Tin-doped crystals that contain oxygen: maximum gap near the Fermi level, change in volume per atom and distance to the site's neighbours

Below are 8 tin-doped crystals that contain oxygen with their maximum gap near the Fermi level, change in volume per atom and distance to the site's neighbours, calculated with PBEsol using the unnamed code.

| crystal | crystal structure | defect | max. gap near the Fermi level (eV) | change in volume (%) | mean distance to neighbours (Å) |
|---|---|---|---|---|---|
| ZrO2 | Pca2_1 | Sn-doped, cell of 24 atoms | 3.6 | 0.3 | 2.1540 |
| ScNbO4 | P2/c | Sn-doped, cell of 48 atoms | 3.5 | 0.7 | 2.0654 |
| V2O5 | C2/c | Sn-doped, cell of 42 atoms | 1.5 | 2.4 | 2.0097 |
| YAlO3 | R32 | Sn-doped, cell of 40 atoms | 2.2 | 2.5 | 2.2300 |
| CaGe2O5 | Pbam | Sn-doped, cell of 32 atoms | 2.9 | 2.8 | 2.0425 |
| YScAlInO6 | R3 | Sn-doped, cell of 40 atoms | 2.9 | 2.9 | 2.0667 |
| AlGa3O6 | Cm | Sn-doped, cell of 30 atoms | 1.9 | 3.5 | 2.0189 |
| MgZnO2 | Cm | Sn-doped, cell of 24 atoms | 0.9 | 4.0 | 2.2275 |

The largest maximum gap near the Fermi level belongs to Sn-doped ZrO2 (3.6 eV), the smallest maximum gap near the Fermi level to Sn-doped MgZnO2 (0.9 eV). Ordering the crystals by rising change in volume per atom puts them roughly in order of falling maximum gap near the Fermi level. Sn-doped YScAlInO6 and Sn-doped V2O5 go against this. Sn-doped YScAlInO6 has the larger change in volume per atom (2.9 % against 2.4 %), yet its maximum gap near the Fermi level is larger (2.9 eV against 1.5 eV).